Ionisation energy, electron affinity and band gap of films with (001) faces

The table below lists the ionisation energy, electron affinity and band gap of 11 films with (001) faces, which I calculated with LAK in VASP. The crystal structures had been relaxed with r2SCAN before these calculations.

```
crystal	crystal structure	film	ionisation energy (eV)	electron affinity (eV)	band gap (eV)
TiO2(001)	C2/m	12.5 Å	7.28	4.16	3.120
Al4GeO8(001)	C2/m	22.8 Å	6.90	3.91	2.987
HfO2(001)	P4_2/mnm	4.8 Å	5.09	2.24	2.851
SrTe(001)	–	13 Å, Sr at the surface	4.79	2.41	2.379
PbS(001)	rock salt	5.9 Å	4.64	2.43	2.207
BaSrTe2(001)	–	13 Å, Ba at the surface	4.23	2.17	2.059
KSbS2(001)	C2/c	11.7 Å	4.87	3.15	1.729
SnO2(001)	Pbcn	10.5 Å	7.59	6.43	1.161
Li4HN(001)	I4_1/a	9.8 Å	2.47	1.51	0.960
YN(001)	rock salt	9.7 Å	3.41	2.55	0.863
Hf2N2O(001)	C2/c	9.6 Å	2.82	2.06	0.755
```

Crystals with a higher ionisation energy mostly had a larger band gap as well. This did not hold for SnO2(001) compared with SrTe(001). With a higher ionisation energy of 7.59 eV against 4.79 eV, SnO2(001) still had a smaller band gap, 1.161 eV against 2.379 eV. TiO2(001) had the largest band gap in the table (3.120 eV), and Hf2N2O(001) had the smallest band gap (0.755 eV).